The table collects calculated density, lattice parameter a and band gap for 9 crystals of space group P2/m that contain fluorine. The method was PBE, and the program GPAW 26.7.0. The mean atomic mass follows from the formula of each crystal and is not among the calculated results.

| crystal | density (g/cm³) | mean atomic mass (u) | a (Å) | band gap (eV) |
|---|---|---|---|---|
| Na5AgF6 | 3.453 | 28.07 | 5.84 | 2.5 |
| MgCuF3 | 3.596 | 28.97 | 3.85 | 1.7 |
| CaCuF3 | 2.944 | 32.12 | 4.37 | 2.2 |
| Mn2ZnCoF8 | 4.136 | 32.18 | 4.87 | 0.4 |
| ZnCo3F8 | 4.516 | 32.85 | 4.74 | 0.5 |
| SrCuF3 | 3.212 | 41.63 | 4.67 | 2.4 |
| LaYF6 | 4.293 | 42.73 | 4.53 | 6.6 |
| CdCuF3 | 4.450 | 46.59 | 4.28 | 0.8 |
| LaLuF6 | 5.458 | 53.48 | 4.52 | 6.3 |

Of all the crystals listed, LaYF6 has the largest band gap (6.6 eV) and Mn2ZnCoF8 the smallest (0.4 eV). In this table, mean atomic mass and band gap show no clear relation to each other. In the series MgCuF3 1.7 eV, CaCuF3 2.2 eV, SrCuF3 2.4 eV, only one element changes, moving down its group, and the band gap rises at each step.

Calculations with PBE generally underestimate band gaps compared with measurement.